## Computed density of states near the Fermi level, change in volume per atom and distance to the site's neighbours for a set of point defects in crystals that contain aluminium

Here you find 9 point defects in crystals that contain aluminium with their density of states near the Fermi level, change in volume per atom and distance to the site's neighbours, each calculated with PBE in VASP.

| crystal | crystal structure | defect | DOS within 0.4 eV of the Fermi level (states/eV per atom) | change in volume (%) | mean distance to neighbours (Å) |
|---|---|---|---|---|---|
| Ti12AlIn3N4 | Im-3m | 25% C | 0.954 | 0.8 | 2.11 |
| TiAl | P-3m1 | Nb-doped, cell of 36 atoms | 0.823 | 0.2 | 2.90 |
| V2AlC | P6_3/mmc | 12.5% Zn | 0.574 | 0.0 | 2.83 |
| Al6Co2Ni3Ir | I4/mmm | Rh-doped, cell of 24 atoms | 0.523 | 0.8 | 2.54 |
| Al4CuRu | R-3m | 25% Zn | 0.403 | 1.2 | 2.62 |
| AlNi | Cmmm | 25% Pd, −2% biaxial strain in the (110) plane | 0.399 | 3.5 | 2.51 |
| AlNi2As | Pmn2_1 | 12.5% Zn, −0.8% biaxial strain in the (001) plane | 0.373 | 0.2 | 2.57 |
| TiTaAl6 | Cmmm | Nb-doped, cell of 32 atoms | 0.320 | 0.1 | 2.83 |
| Al4Ni2AgRu | R-3m | 6.25% Si | 0.315 | -0.4 | 2.73 |

As the change in volume per atom rises, the distance to the site's neighbours tends to fall. Nb-doped TiAl does not fit this tendency: its change in volume per atom is larger than that of Al4Ni2AgRu with 6.25% Si (0.2 % against -0.4 %), yet its distance to the site's neighbours is larger, 2.90 Å against 2.73 Å.